### Table of crystals that contain fluorine with computed minimum direct gaps

For 16 crystals that contain fluorine, we calculated minimum direct gaps with HSE06@PBE as implemented in GPAW, and the results are collected below. The crystal structures had been relaxed beforehand, using PBE. The mean atomic mass column is not a result of the calculations but follows from the formula.

| crystal | minimum direct gap (eV) | mean atomic mass (u) |
|---|---|---|
| BaZnNF (P4/nmm) | 2.61 | 58.9 |
| LuTaN2F2 (P-4m2) | 3.79 | 70.3 |
| TaO2F (P4_2/mmc) | 4.35 | 58.0 |
| Cs2HF (R-3m) | 4.46 | 71.5 |
| Cs2IF (R-3m) | 4.50 | 102.9 |
| KNaBr2F8 (I422) | 4.71 | 31.2 |
| MgAgF3 (cubic perovskite) | 4.72 | 37.8 |
| SrCdF4 (P4/mmm) | 6.12 | 46.0 |
| Cs2RbBiF6 (Fm-3m) | 6.28 | 67.4 |
| CsKF2 (P4/mmm) | 7.07 | 52.5 |
| LaOF (half-Heusler) | 7.23 | 58.0 |
| Rb2SnF6 (P-3) | 7.49 | 44.8 |
| CsNaF2 (R-3m) | 7.52 | 48.5 |
| K5LiF6 (P-3m1) | 8.03 | 26.4 |
| KYF4 (R-3m) | 9.25 | 34.0 |
| Li2ZrF6 (P-31m) | 9.47 | 24.3 |

At one end of the minimum direct gap range we find Li2ZrF6 with 9.47 eV, and at the other end BaZnNF with 2.61 eV. For most of these crystals, a higher mean atomic mass goes along with a smaller minimum direct gap. The tendency does not hold for LaOF and KNaBr2F8. The mean atomic mass is 58.0 u for LaOF and 31.2 u for KNaBr2F8, while the minimum direct gap is 7.23 eV and 4.71 eV respectively, so the minimum direct gap of LaOF is larger. Although BaZnNF and LaOF share nearly the same mean atomic mass, 58.9 u and 58.0 u, their minimum direct gaps of 2.61 eV and 7.23 eV are clearly different.